This table gives calculated density and volume per atom for 8 crystals of three elements. The calculations used PBE and were run in VASP. Values of the mean atomic mass come from the chemical formula alone and are not outputs of the calculations.

| crystal | density (g/cm³) | mean atomic mass (u) | volume per atom (Å³) |
|---|---|---|---|
| Be2CdO3 (P3m1) | 5.09 | 29.7 | 9.70 |
| CaSi3N2 (P6/mmm) | 3.35 | 25.4 | 12.60 |
| Mg3Sn2N2 (Cmm2) | 3.11 | 48.3 | 25.83 |
| Zr3MoF (Pm-3m) | 5.05 | 77.7 | 25.57 |
| LiGeN (R3m) | 4.12 | 31.2 | 12.57 |
| ErSc2Sb3 (Amm2) | 6.95 | 103.7 | 24.79 |
| MgZr2Au2 (I4/mmm) | 8.75 | 120.1 | 22.79 |
| AlGa2P3 (P3m1) | 3.44 | 43.2 | 20.88 |

Of the crystals listed, Mg3Sn2N2 has the largest volume per atom, at 25.83 Å³, and Be2CdO3 has the smallest, at 9.70 Å³. In most cases, a crystal with a higher mean atomic mass than another also has the larger volume per atom of the two. Compared with Mg3Sn2N2, MgZr2Au2 has a higher mean atomic mass (120.1 u versus 48.3 u) but a smaller volume per atom (22.79 Å³ versus 25.83 Å³), contrary to the general pattern.